# Heat capacity at 300 K, elastic constant C13 and elastic constant C33 computed for crystals of space group P-3m1

This section treats 15 crystals of space group P-3m1. The table gives their heat capacity at 300 K, elastic constant C13 and elastic constant C33, each computed with PET-OMAD-S in UPET.

| crystal | isobaric heat capacity at 300 K (J/(K·mol of atoms)) | C13 (GPa) | C33 (GPa) |
|---|---|---|---|
| VMoC2 | 18.3 | 199 | 716 |
| ZrHf2C3 | 19.2 | 140 | 395 |
| YSc2N3 | 19.8 | 87 | 389 |
| Y2O3 | 20.7 | 99 | 173 |
| Si3Ge | 20.9 | 38 | 181 |
| Rb2PtC2 | 21.5 | 9 | 317 |
| SiGe | 21.7 | 34 | 165 |
| CaAl2Si2 | 22.2 | 35 | 75 |
| Al3Pt2 | 23.0 | 95 | 285 |
| Bi2SO2 | 23.6 | 79 | 150 |
| IrRu | 23.8 | 213 | 642 |
| BaCd2P2 | 24.0 | 33 | 87 |
| Mg3Sb2 | 24.4 | 24 | 75 |
| CaCd2Sb2 | 25.1 | 24 | 67 |
| SnPb2S3 | 26.0 | 45 | 69 |

A higher heat capacity at 300 K tends to go with a lower elastic constant C33 in this table. One exception concerns IrRu and Y2O3: IrRu has the higher heat capacity at 300 K, 23.8 J/(K·mol of atoms) compared with 20.7 J/(K·mol of atoms), but its elastic constant C33, 642 GPa, is higher than the 173 GPa of Y2O3. Among these crystals, SnPb2S3 has the highest heat capacity at 300 K, 26.0 J/(K·mol of atoms), and VMoC2 the lowest, 18.3 J/(K·mol of atoms). Averaged over the 3 crystals that contain carbon, the heat capacity at 300 K is 19.7 J/(K·mol of atoms). For the rest of the table it is 22.9 J/(K·mol of atoms).